## Crystals of space group R3m and their calculated density, bulk modulus, elastic constant C13 and shear modulus

Listed here are 8 crystals of space group R3m together with their density, bulk modulus, elastic constant C13 and shear modulus, which were computed with SevenNet-l3i5 using SevenNet. These results say nothing about whether each of the crystals can be made, and several exist only on paper.

```
crystal	density (g/cm³)	bulk modulus (GPa)	C13 (GPa)	shear modulus (GPa)
HfVCN	10.134	309	202.71	149
HfTi3VN5	7.473	276	212.56	115
HfWSiC	11.661	191	183.61	62
AlBP2	2.662	101	59.74	50
Al2Cu2Pt	8.872	149	100.96	48
BeGeAs2	4.711	73	48.07	29
Zn5Te4S	5.209	48	28.25	20
Mg2Zn3TeSe4	4.359	47	29.60	18
```

The elastic constant C13 and the bulk modulus tend to rise together: where the elastic constant C13 is higher, the bulk modulus is mostly higher too. HfTi3VN5 and HfVCN go against this: HfTi3VN5 has the higher elastic constant C13 of the two (212.56 GPa against 202.71 GPa), yet its bulk modulus is lower (276 GPa against 309 GPa). The elastic constant C13 is highest for HfTi3VN5, at 212.56 GPa, and lowest for Zn5Te4S, at 28.25 GPa.